The following table holds the lattice parameter a, formation energy and band gap of 15 crystals of space group P3m1 that contain selenium. Each value was obtained from a PBE calculation in SIESTA 5.4.2.

\begin{tabular}{lrrr}
\hline
crystal & a (Å) & formation energy (eV/atom) & band gap (eV) \\
\hline
Mg6TeSeS4 & 4.1850 & -1.327 & 1.30 \\
Mg2Cd2SeS3 & 4.1932 & -1.026 & 1.28 \\
BaBeSe2 & 4.2127 & -0.907 & 1.07 \\
Mg2Hg2SeS3 & 4.2229 & -0.822 & 0.25 \\
Zn3CdSe2S2 & 4.0221 & -0.735 & 1.41 \\
Mg2Cu2SeS3 & 3.9366 & -0.686 & 0.00 \\
ZnCdSe2 & 4.1988 & -0.603 & 0.78 \\
Cd3HgSeS3 & 4.2652 & -0.584 & 0.24 \\
Zn3HgSe4 & 4.1276 & -0.559 & 0.39 \\
Cd3Hg3Se2S4 & 4.2582 & -0.545 & 0.00 \\
Mg2Hg4Te3Se3 & 4.5407 & -0.520 & 0.00 \\
CdHg3Se2S2 & 4.2977 & -0.456 & 0.00 \\
HgPbSeS & 4.2955 & -0.409 & 0.71 \\
PtTeSe & 3.9579 & -0.270 & 0.00 \\
CoPd3Te2Se2 & 3.9960 & -0.170 & 0.00 \\
\hline
\end{tabular}

The 7 crystals that contain mercury have a mean band gap of 0.23 eV. The others average 0.73 eV. The formation energy and the band gap broadly run in opposite directions. The tendency does not hold for HgPbSeS and Mg2Cu2SeS3. Although the formation energy is higher for HgPbSeS, at −0.409 eV/atom compared with −0.686 eV/atom, its band gap of 0.71 eV is larger than the 0.00 eV of Mg2Cu2SeS3. Calculations with PBE usually underestimate band gaps compared with measurement.